UPET calculations with PET-OMat-S give the density and mean nearest-neighbour distance of the 6 crystals of space group Cccm listed here. Mean atomic masses are taken from the formulas rather than computed.

```
crystal  density (g/cm³)  mean nearest-neighbour distance (Å)  mean atomic mass (u)
CaGa2S4              3.2                                2.397                  44.0
MgGa2S4              3.3                                2.375                  41.7
SrGa2S4              3.4                                2.417                  50.8
Al2PbS4              3.9                                2.390                  55.6
SrIn2S4              3.9                                2.570                  63.6
Al4CuAu              6.3                                2.607                  61.4
```

Al4CuAu has the largest mean nearest-neighbour distance (2.607 Å), MgGa2S4 the smallest (2.375 Å). Where the mean nearest-neighbour distance is larger, the mean atomic mass is usually higher too. Counter to this, the mean atomic mass of CaGa2S4 (44.0 u) is lower than that of Al2PbS4 (55.6 u), although CaGa2S4 has the larger mean nearest-neighbour distance (2.397 Å against 2.390 Å). CaGa2S4 and Al2PbS4 match closely in mean nearest-neighbour distance, at 2.397 Å and 2.390 Å, yet their mean atomic masses are 44.0 u and 55.6 u. The mean nearest-neighbour distance grows monotonically down the group (MgGa2S4 2.375 Å, CaGa2S4 2.397 Å, SrGa2S4 2.417 Å).